The following table summarises the bulk modulus, elastic constant C44, shear modulus and volume per atom obtained so far for 11 crystals that contain nickel. Every value comes from a calculation with MACE-MPA-0, run in MACE.

| crystal | structure | bulk modulus (GPa) | C44 (GPa) | shear modulus (GPa) | volume per atom (Å³) |
|---|---|---|---|---|---|
| Ni2Si | antifluorite | 156 | 52.9 | 50 | 12.63 |
| Co6NiPtSi8 | R3 | 229 | 90.7 | 95 | 11.26 |
| FeNiO2 | P4/mmm | 197 | 80.3 | 70 | 10.25 |
| NiCuRu2 | P3m1 | 210 | 84.3 | 101 | 12.83 |
| Al4NiCu | P4/mmm | 104 | 46.6 | 51 | 15.76 |
| Mn3Co3Ni4 | P4mm | 129 | 127.7 | 87 | 11.47 |
| Hf2NiIr | P4/mmm | 160 | 49.6 | 29 | 16.95 |
| MnFe2NiGe2 | P3m1 | 129 | 43.1 | 54 | 12.27 |
| CoNiSi2P2 | R3m | 161 | 21.6 | 22 | 13.15 |
| MnAlNiSi | F-43m | 143 | 88.4 | 62 | 11.44 |
| La2NiS4 | I4/mmm | 77 | 20.6 | 23 | 22.69 |

Among these crystals, La2NiS4 has the largest volume per atom, at 22.69 Å³, while FeNiO2 has the smallest, at 10.25 Å³. As the elastic constant C44 becomes higher, the volume per atom generally becomes smaller, though a few crystals may depart from this pattern. This tendency does not hold everywhere. Mn3Co3Ni4 has a higher elastic constant C44 than FeNiO2 (127.7 GPa against 80.3 GPa), yet its volume per atom of 11.47 Å³ is larger than the 10.25 Å³ of FeNiO2.